Table of change in volume per atom, maximum gap near the Fermi level and maximum atomic spin moment for point defects in crystals that contain calcium

The change in volume per atom, maximum gap near the Fermi level and maximum atomic spin moment of 7 point defects in crystals that contain calcium are listed below. They were computed with VASP, using LDA.

| crystal | crystal structure | defect | change in volume (%) | max. gap near the Fermi level (eV) | max. spin moment of an atom (μB) |
|---|---|---|---|---|---|
| Ba2CaMoO6 | I4/m | 16.7% F | 2.2 | 2.4 | 0.7 |
| SrCaO2 | R-3m | N-doped, cell of 28 atoms | 0.8 | 2.3 | 0.5 |
| CaClF | P4/nmm | 25% O, +0.75% biaxial strain in the (001) plane | -0.3 | 5.0 | 0.5 |
| BaCaCl2F2 | P4mm | 12.5% S | 0.3 | 3.7 | 0.4 |
| CaLi6Cl8 | Fm-3m | Pb-doped, cell of 30 atoms | 11.4 | 3.0 | 0.3 |
| CaHf2O5 | Cmcm | H-doped, cell of 32 atoms | 0.3 | 4.2 | 0.1 |
| CaZrO3 | P3m1 | Lu-doped, +2% biaxial strain in the (0001) plane, cell of 30 atoms | 0.7 | 3.5 | 0.1 |

The maximum gap near the Fermi level is largest for CaClF with 25% O, with 5.0 eV. It is smallest for N-doped SrCaO2, with 2.3 eV. In most cases, a larger maximum gap near the Fermi level goes with a smaller change in volume per atom. Pb-doped CaLi6Cl8 does not fit the pattern when set beside N-doped SrCaO2. Its maximum gap near the Fermi level is larger (3.0 eV against 2.3 eV). Its change in volume per atom is larger (11.4 % against 0.8 %).